For 9 point defects in crystals that contain molybdenum, we calculated the change in volume per atom and distance to the site's neighbours with rev-vdW-DF2, using Quantum ESPRESSO, and collect the results here.

| crystal | crystal structure | defect | change in volume (%) | mean distance to neighbours (Å) |
|---|---|---|---|---|
| WMoTe2Se2 | P-6m2 | 25% P | −2.4 | 2.441 |
| WMoTeS3 | P3m1 | As-doped, cell of 24 atoms | −0.2 | 2.562 |
| WMoSe4 | P-6m2 | Bi-doped, +2.4% biaxial strain in the (0001) plane, cell of 24 atoms | 0.2 | 2.765 |
| TaMoSeS3 | P3m1 | 8.33% As | 0.5 | 2.619 |
| VMo3Te6S2 | Pmm2 | 16.7% Bi | 0.6 | 2.908 |
| NbMoSe4 | P-6m2 | 25% Sb | 1.8 | 2.832 |
| MoTe2 | P6_3/mmc | Y-doped, cell of 24 atoms | 2.5 | 2.936 |
| Mo4Te6SeS | Pm | In-doped, cell of 24 atoms | 3.6 | 2.981 |
| TaMoTe2S2 | P-6m2 | Sb-doped, cell of 24 atoms | 5.8 | 2.662 |

On the whole, entries whose distance to the site's neighbours is larger also show a larger change in volume per atom. Compare VMo3Te6S2 with 16.7% Bi and Sb-doped TaMoTe2S2: VMo3Te6S2 with 16.7% Bi has the larger distance to the site's neighbours, 2.908 Å against 2.662 Å, yet its change in volume per atom of 0.6 % is smaller than the 5.8 % found for Sb-doped TaMoTe2S2.

Averaged over the 3 entries that contain tungsten, the change in volume per atom is −0.8 %. For the rest it is 2.5 %. Of all entries, Sb-doped TaMoTe2S2 has the largest change in volume per atom, at 5.8 %, and WMoTe2Se2 with 25% P the smallest, at −2.4 %.